## Calculated formation energy, maximum atomic spin moment and mean nearest-neighbour distance for crystals of three elements

Below you'll find 9 crystals of three elements with their formation energy, maximum atomic spin moment and mean nearest-neighbour distance. These are calculated values. The method was PBEsol, run in the unnamed code.

```
crystal,structure,formation energy (eV/atom),max. spin moment of an atom (μB),mean nearest-neighbour distance (Å)
LaTbCo4,F-43m,-0.136,5.842,2.6278
FeNi4Pt3,I4/mmm,-0.107,3.099,2.5840
Fe2Ni3Pt3,Pmmm,-0.165,3.050,2.5575
MnCu4Sn,R3m,0.054,3.970,2.5561
Mn2ZnS3,C2/m,-0.470,3.897,2.4947
FeCo6Pt,Cmcm,0.006,2.608,2.4670
MnFeNi6,Cmmm,-0.089,3.119,2.4581
Ta3AlCo8,R3m,-0.274,0.329,2.4444
Co8PdRu,P2/m,0.104,1.775,2.4337
```

Crystals with a larger maximum atomic spin moment mostly have a larger mean nearest-neighbour distance as well. It is a tendency, not a strict rule. Against this, MnCu4Sn has a larger maximum atomic spin moment than FeNi4Pt3 (3.970 μB against 3.099 μB). Its mean nearest-neighbour distance, 2.5561 Å, is smaller than that of FeNi4Pt3, 2.5840 Å. For maximum atomic spin moment, LaTbCo4 is at the top with 5.842 μB. Ta3AlCo8 is at the bottom with 0.329 μB.